# A table of band gaps for crystals that contain barium

For 13 crystals that contain barium I computed the band gaps with HSEsol in the unnamed plane-wave code. The table gives the results. I used structures that had been relaxed beforehand with PBEsol. Unlike the other columns, the mean atomic mass follows directly from the formula.

```
crystal             structure  band gap (eV)  mean atomic mass (u)
Ba3Au2O6               I4/mmm            0.0                 81.99
BaSrVSbO6                  Pm            0.0                 49.36
Ba2Mn3As2O2            I4/mmm            0.0                 69.04
Ba2Ca3As2O2            I4/mmm            1.9                 64.08
BaCaTi2O6               Fm-3m            3.3                 36.91
Ba3Y2O6                I4/mmm            4.0                 62.35
Ba4Zr3TiO12             Im-3m            4.1                 53.14
Ba2NbAlO6               Fm-3m            4.5                 49.05
BaZrO3       cubic perovskite            4.7                 55.31
BaCaZr2O6              P4/mmm            4.7                 45.59
BaSrZrHfO6           P4_2/mmc            4.9                 59.07
BaSrZrHfO6              F-43m            4.9                 59.07
Ba3SrTa2O9              P-3m1            5.0                 67.03
```

BaSrVSbO6 and Ba2NbAlO6 have nearly the same mean atomic mass (49.36 u and 49.05 u) but clearly different band gaps (0.0 eV and 4.5 eV). I find no clear link between the mean atomic mass and the band gap in this set.